## Comparing maximum gap near the Fermi level and maximum atomic spin moment in point defects in crystals that contain oxygen

The table below lists the maximum gap near the Fermi level and maximum atomic spin moment of 12 point defects in crystals that contain oxygen. All values were calculated with PBE0 in VASP. These calculations did not relax the structures themselves. The structures had already been relaxed with PBE.

```
crystal	crystal structure	defect	max. gap near the Fermi level (eV)	max. spin moment of an atom (μB)
ZnCdO2	P3m1	Mn-doped, cell of 36 atoms	1.225	4.497
LiTiFeO4	Imm2	O interstitial, cell of 29 atoms	4.095	4.129
Sr2LaFeO6	R-3	Ba-doped, cell of 30 atoms	2.640	3.028
MgNiO2	R-3m	Mg vacancy, cell of 27 atoms	3.405	1.702
Ba3SrNb2O9	P-3m1	Mo-doped, cell of 30 atoms	2.012	0.786
Hf2VAlO8	I-4	Hf vacancy (site 1 of 2), cell of 23 atoms	1.144	0.705
Sr2CaO3	P-3m1	16.7% N, −2.4% biaxial strain in the (0001) plane	1.377	0.702
In2O3	R-3c	In vacancy, cell of 29 atoms	1.229	0.567
MgZnO2	P3m1	N-doped, cell of 32 atoms	2.133	0.565
MgScGaO4	R3m	Mg-on-Ga antisite, cell of 28 atoms	4.248	0.483
Cu2O	Pn-3m	O interstitial, cell of 25 atoms	0.282	0.434
LiTaO3	R3c	25% Hf	4.809	0.283
```

The maximum atomic spin moment spans a range from 0.283 μB for LiTaO3 with 25% Hf up to 4.497 μB for Mn-doped ZnCdO2. These are the smallest and largest values in the table. In this table, the maximum gap near the Fermi level and the maximum atomic spin moment do not seem to be related in any clear way. For Mn-doped ZnCdO2 the maximum gap near the Fermi level is 1.225 eV, and for the In vacancy in In2O3 it is 1.229 eV, which is very close. The maximum atomic spin moment of the two is not close at all: 4.497 μB compared with 0.567 μB.